This entry gives net spin moments per atom for 7 crystals of four elements. The values come from r2SCAN calculations in GPAW 26.7.0. The column for mean atomic mass is not computed. It is taken from the chemical formula.

```
crystal             mean atomic mass (u)  net moment per atom (μB)
BaSrMn2O6 (P-3m1)                  43.08                      0.60
Sr2RuSnO6 (I4/m)                   49.10                      0.20
Sr2HfRuO6 (C2/m)                   55.08                      0.20
Ca4RhIrO8 (C2/m)                   41.67                      0.14
CrWSbO (P4/nmm)                    93.40                      0.00
Ni4WMo3O16 (C2)                    40.10                      0.33
Ba3Ta2NiO9 (P-3m1)                 65.10                      0.13
```

The net spin moment per atom of BaSrMn2O6 is 0.60 μB, the largest here. The net spin moment per atom of CrWSbO is 0.00 μB, the smallest here. A higher mean atomic mass mostly goes with a smaller net spin moment per atom in this table.

Sr2RuSnO6 goes against this: its mean atomic mass is higher than that of Ca4RhIrO8 (49.10 u against 41.67 u), yet its net spin moment per atom is larger (0.20 μB against 0.14 μB). The 3 crystals that contain strontium have a mean net spin moment per atom of 0.33 μB. The others have a mean net spin moment per atom of 0.15 μB.